**The volume per atom and density of crystals that contain tellurium**

Here we compare 10 crystals that contain tellurium by their volume per atom and density. The values are not measured but calculated, with rVV10 in the unnamed code. The mean atomic mass needs no calculation of this kind, since it follows from the formula alone.

| crystal | structure | mean atomic mass (u) | volume per atom (Å³) | density (g/cm³) |
|---|---|---|---|---|
| GaTe | Cm | 98.7 | 31.567 | 5.2 |
| PtMo3Te2Se6 | Pm | 101.0 | 23.071 | 7.3 |
| Mo4TeS7 | P3m1 | 61.3 | 19.409 | 5.2 |
| Cd2TeSe | P4mm | 107.8 | 28.417 | 6.3 |
| Ga4Te3Se | Pm | 92.6 | 30.201 | 5.1 |
| Bi5PTe3Se3 | P3m1 | 141.3 | 31.791 | 7.4 |
| P2Te3 | C2/m | 88.9 | 27.168 | 5.4 |
| BiTeS2 | C2 | 100.2 | 30.560 | 5.4 |
| BiSb5Te6Se3 | Cm | 121.4 | 32.488 | 6.2 |
| Zr4Te7Se | P3m1 | 111.4 | 31.086 | 6.0 |

Looking down the column for volume per atom, we find the largest value for BiSb5Te6Se3 (32.488 Å³) and the smallest for Mo4TeS7 (19.409 Å³). As a rule, though not always, the crystals whose mean atomic mass is higher are also those whose volume per atom is larger. Not every pair fits, however. For PtMo3Te2Se6 and Ga4Te3Se the mean atomic mass is 101.0 u and 92.6 u, and the volume per atom is 23.071 Å³ and 30.201 Å³, so the higher mean atomic mass here goes with the smaller volume per atom. The mean atomic mass of PtMo3Te2Se6 (101.0 u) is close to that of BiTeS2 (100.2 u). Their volume per atom, however, differs clearly: 23.071 Å³ against 30.560 Å³.